# Volume per atom and formation energy across a set of crystals that contain arsenic

Using MS1 calculations run in VASP, the volume per atom and formation energy were determined for 9 crystals that contain arsenic. The results are shown below.

```
crystal       structure  volume per atom (Å³)  formation energy (eV/atom)
GePbAs2           I-42d                 26.26                       0.120
Ti2V2Si4As3P       I4mm                 14.65                      -0.487
MgGeAs2           I-42d                 24.99                      -0.327
ZrAs          NiAs type                 20.80                      -1.156
Be2SiSnAs4          I-4                 20.66                      -0.246
ZrAs                R3m                 20.32                      -1.193
SiSnAs2           I-42d                 24.03                       0.151
In6SbAs3P2         P3m1                 28.87                      -0.194
SiPbAs2           I-42d                 25.19                       0.080
```

In these crystals, a higher formation energy generally goes along with a larger volume per atom. The trend does not hold for every pair. For SiSnAs2 the formation energy is 0.151 eV/atom, higher than the -0.194 eV/atom of In6SbAs3P2, but the volume per atom of SiSnAs2 is 24.03 Å³, which is smaller than the 28.87 Å³ found for In6SbAs3P2. The two ends of the range in formation energy are marked by SiSnAs2, with 0.151 eV/atom, and by ZrAs (R3m), with -1.193 eV/atom. Some of these crystals exist only on paper, and calculations of this kind do not reveal whether they can be made.